r2SCAN calculations in VASP give the Fermi velocity, elastic constant C11 and mean nearest-neighbour distance shown below for 11 crystals with the antifluorite structure.

| crystal | mean Fermi velocity (×10⁵ m/s) | C11 (GPa) | mean nearest-neighbour distance (Å) |
|---|---|---|---|
| Mg2Cu | 9.892 | 80.2 | 2.698 |
| Al2Ir | 8.897 | 207.8 | 2.533 |
| Al2Co | 5.879 | 207.9 | 2.428 |
| Mg2Pd | 10.548 | 100.0 | 2.712 |
| Rh2P | 8.983 | 512.8 | 2.388 |
| Al2Cu | 11.881 | 179.2 | 2.482 |
| Al2Au | 11.196 | 161.8 | 2.600 |
| In2Au | 11.887 | 93.8 | 2.846 |
| Al2Ru | 7.984 | 196.7 | 2.520 |
| In2Pt | 11.852 | 145.9 | 2.776 |
| Rh2As | 8.139 | 382.1 | 2.466 |

Broadly, a crystal with a larger mean nearest-neighbour distance has a lower elastic constant C11. Compared with Al2Cu, Al2Ir has a larger mean nearest-neighbour distance (2.533 Å, 2.482 Å) and still a higher elastic constant C11 (207.8 GPa, 179.2 GPa). The elastic constant C11 spans from 80.2 GPa for Mg2Cu to 512.8 GPa for Rh2P.